Oxygen vacancies in crystals that contain oxygen: defect formation energy and maximum shift of a host atom

The table lists the defect formation energy and maximum shift of a host atom of 16 oxygen vacancies in crystals that contain oxygen, calculated with MACE-MPA-0+D3(BJ) in MACE 0.3.16.

```
crystal    crystal structure                                                                                        defect  defect formation energy (eV)  max. shift of a host atom (Å)
Cu2O                   Pn-3m                                                                   O vacancy, cell of 23 atoms                           2.2                          0.349
Bi2SeO5                 Aem2                                                     O vacancy (site 4 of 6), cell of 31 atoms                           2.6                          0.326
GaInO3                   R32                                           O vacancy (next to 2 Ga and 2 In), cell of 39 atoms                           4.0                          0.330
MgZn5O6                 P3m1                                                     O vacancy (site 1 of 6), cell of 35 atoms                           4.3                          0.349
ZrHfGe2O8                I-4                                                     O vacancy (site 2 of 2), cell of 23 atoms                           4.3                          0.332
GaIn3O6                   R3                                                     O vacancy (site 2 of 2), cell of 39 atoms                           4.7                          0.191
ZrTiO4                 I-4m2  O vacancy (next to 2 Ti and 1 Zr), +1.6% biaxial strain in the (001) plane, cell of 29 atoms                           4.9                          0.351
BaSrTi2O6                 Cm                                                     O vacancy (site 2 of 4), cell of 29 atoms                           5.2                          0.270
BaTiO3                  Amm2                                                    O vacancy (next to 1 Ti), cell of 29 atoms                           5.2                          0.298
SrTiO3                  Amm2                                                     O vacancy (5-fold site), cell of 29 atoms                           5.3                          0.237
In2Si2O7                C2/m                                                     O vacancy (site 2 of 3), cell of 32 atoms                           5.6                          0.340
Hf2SiGeO8              I-4m2                                                    O vacancy (next to 1 Si), cell of 35 atoms                           5.7                          0.213
Zr3HfO8                P-42m                                           O vacancy (next to 1 Hf and 1 Zr), cell of 23 atoms                           6.0                          0.217
BaTiSi3O9              P-6c2                                                     O vacancy (2-fold site), cell of 27 atoms                           6.2                          0.252
Y2O3                    R-3c                                                                   O vacancy, cell of 29 atoms                           6.9                          0.137
NaScO2                  R-3m                                                                   O vacancy, cell of 27 atoms                           7.8                          0.102
```

- Maximum shift of a host atom and defect formation energy mostly run opposite: a larger maximum shift of a host atom usually means a lower defect formation energy.
- An exception: the maximum shift of a host atom of the O vacancy in ZrTiO4 is larger than that of the O vacancy in Bi2SeO5 (0.351 Å against 0.326 Å), but its defect formation energy is higher (4.9 eV against 2.6 eV).
- The tendency fails for the O vacancy in In2Si2O7 and the O vacancy in GaIn3O6 too: with 0.340 Å against 0.191 Å, the O vacancy in In2Si2O7 has the larger maximum shift of a host atom, but with 5.6 eV against 4.7 eV, its defect formation energy is higher than that of the O vacancy in GaIn3O6.
- Range of the maximum shift of a host atom: from 0.102 Å for the O vacancy in NaScO2 to 0.351 Å for the O vacancy in ZrTiO4.

All defects are taken as neutral. The energies refer to exchange of atoms with the pure elements.